The following table gives the distance to the site's neighbours, maximum gap near the Fermi level and change in volume per atom for 17 boron-doped crystals. Every entry is the result of an r2SCAN calculation performed with the unnamed code.

```
crystal   crystal structure                                                               defect  mean distance to neighbours (Å)  max. gap near the Fermi level (eV)  change in volume (%)
CaZnC2O6                R-3                                            B-doped, cell of 40 atoms                             1.36                                 4.6                   0.4
SrSiO3                 C2/c                                            B-doped, cell of 30 atoms                             1.47                                 4.0                  -1.6
Mg3Zn2O5               Immm                                            B-doped, cell of 50 atoms                             1.88                                 3.0                   0.9
ZnS             zinc blende                                            B-doped, cell of 54 atoms                             2.01                                 2.5                  -1.1
MgO2                   Pa-3                                            B-doped, cell of 48 atoms                             1.26                                 2.3                   1.9
SiC                     R3m                                            B-doped, cell of 40 atoms                             1.77                                 2.3                  -1.5
ZnSb2O4            P4_2/mbc                                            B-doped, cell of 28 atoms                             1.98                                 2.2                  -6.0
GeO2                   Pbcn                                            B-doped, cell of 24 atoms                             1.87                                 2.0                  -0.7
ZnSe               wurtzite                                            B-doped, cell of 36 atoms                             2.16                                 1.8                  -1.6
GaP                wurtzite                                            B-doped, cell of 36 atoms                             2.07                                 1.6                  -2.8
ZnTe            zinc blende                                            B-doped, cell of 32 atoms                             2.41                                 1.5                  -1.7
ZnSnP2                I-42d                                            B-doped, cell of 40 atoms                             2.06                                 1.4                  -3.9
In2Ge2O7              Fd-3m                                            B-doped, cell of 44 atoms                             2.12                                 1.3                   0.6
ZnBeTe2               I-42d                                            B-doped, cell of 32 atoms                             2.45                                 1.3                  -1.9
Si3SnC4                P3m1  B-doped, −1.5% biaxial strain in the (0001) plane, cell of 32 atoms                             1.94                                 1.2                   0.9
InP             zinc blende                                            B-doped, cell of 32 atoms                             2.07                                 1.1                  -4.5
Si7Ge                    Pm                                            B-doped, cell of 32 atoms                             2.08                                 0.4                  -2.8
```

- A larger distance to the site's neighbours goes, in most cases, with a smaller maximum gap near the Fermi level.
- I note an exception in B-doped ZnSe and B-doped Si3SnC4. Although B-doped ZnSe has a larger distance to the site's neighbours (2.16 Å) than B-doped Si3SnC4 (1.94 Å), its maximum gap near the Fermi level of 1.8 eV is larger than the 1.2 eV found for B-doped Si3SnC4.
- Likewise, B-doped ZnTe has a larger distance to the site's neighbours than B-doped InP, at 2.41 Å against 2.07 Å, while its maximum gap near the Fermi level of 1.5 eV is nonetheless larger than the value of 1.1 eV for B-doped InP.